## Computed work function and density of states near the Fermi level of films with (100) faces

The work function and density of states near the Fermi level in the following table are calculated values. They were obtained with PBE+D3(BJ) in CP2K for 11 films with (100) faces. The crystal structures were relaxed beforehand with PBEsol, a different method from the one used for these calculations.

| crystal | crystal structure | film | work function (eV) | DOS within 0.2 eV of the Fermi level (states/eV per atom) |
|---|---|---|---|---|
| LaCu2Sn2(100) | P4/nmm | 8.9 Å | 4.0 | 0.54 |
| In5Sb3P2(100) | – | 14 Å, P at the surface | 4.3 | 0.50 |
| Cu3Sn(100) | Pmmn | 4.3 Å | 4.6 | 0.49 |
| InSb(100) | – | 14 Å, Sb at the surface | 4.3 | 0.48 |
| In5Bi2Sb3(100) | – | 14 Å, Bi at the surface | 4.3 | 0.44 |
| In5Sb3As2(100) | – | 14 Å, As at the surface | 4.2 | 0.43 |
| Si2GeC(100) | Pmn2_1 | 4.9 Å | 4.9 | 0.35 |
| AlGa2Sb2As(100) | I-4m2 | 5.3 Å | 4.3 | 0.32 |
| Cu2AgAuSn2(100) | I4mm | 6.2 Å | 4.4 | 0.32 |
| Si2Ge4Sn3C(100) | Imm2 | 6.0 Å | 4.4 | 0.24 |
| NaAlSi(100) | P4/nmm | 16.4 Å | 3.6 | 0.09 |

No clear connection between the work function and the density of states near the Fermi level can be seen in this table.